Results for niobium vacancies in crystals that contain carbon: outward shift of the neighbours, defect formation energy and maximum shift of a host atom

The table below lists outward shift of the neighbours, defect formation energy and maximum shift of a host atom for 12 niobium vacancies in crystals that contain carbon. All values were calculated at the PET-OMat-S level with UPET 0.3.1.

| crystal | crystal structure | defect | mean outward shift of neighbours (Å) | defect formation energy (eV) | max. shift of a host atom (Å) |
|---|---|---|---|---|---|
| ZrNbC2 | R-3m | Nb vacancy, cell of 27 atoms | 0.089 | 6.117 | 0.10 |
| Nb3CN2 | P-6m2 | Nb vacancy (next to 3 C and 3 N), cell of 23 atoms | 0.119 | 5.035 | 0.14 |
| TaNb2CN2 | P-6m2 | Nb vacancy, +1.5% biaxial strain in the (0001) plane, cell of 23 atoms | 0.116 | 4.885 | 0.14 |
| HfTaNbC3 | Imm2 | Nb vacancy, cell of 29 atoms | 0.056 | 4.803 | 0.08 |
| Nb2CN | Pmm2 | Nb vacancy (next to 2 C and 4 N), cell of 31 atoms | 0.156 | 4.792 | 0.17 |
| NbVC2 | P-6m2 | Nb vacancy, cell of 35 atoms | 0.141 | 4.640 | 0.28 |
| TiNb3Al2C2 | P3m1 | Nb vacancy (site 2 of 3), cell of 31 atoms | 0.038 | 4.444 | 0.08 |
| NbMoC2 | P-3m1 | Nb vacancy, cell of 35 atoms | 0.081 | 4.413 | 0.09 |
| TaNbC | P3m1 | Nb vacancy, cell of 26 atoms | 0.071 | 4.201 | 0.07 |
| Nb2C | CdI2 type | Nb vacancy, −1% biaxial strain in the (0001) plane, cell of 26 atoms | 0.029 | 4.135 | 0.05 |
| Nb4C3 | R-3m | Nb vacancy (3-fold site), cell of 27 atoms | -0.007 | 3.398 | 0.12 |
| TaNbCN | P3m1 | Nb vacancy, cell of 35 atoms | 0.153 | 2.592 | 0.30 |

In general, the outward shift of the neighbours is larger where the maximum shift of a host atom is larger. The relation is a tendency, not a rule. The Nb vacancy in Nb4C3 and the Nb vacancy in TaNbC do not follow this tendency. The Nb vacancy in Nb4C3 has the larger maximum shift of a host atom (0.12 Å against 0.07 Å), but its outward shift of the neighbours (-0.007 Å) is smaller than that of the Nb vacancy in TaNbC (0.071 Å). For the 4 crystals in the table that contain nitrogen, the maximum shift of a host atom averages 0.19 Å. The remaining crystals average 0.11 Å. The largest maximum shift of a host atom in the table belongs to the Nb vacancy in TaNbCN (0.30 Å), the smallest to the Nb vacancy in Nb2C (0.05 Å).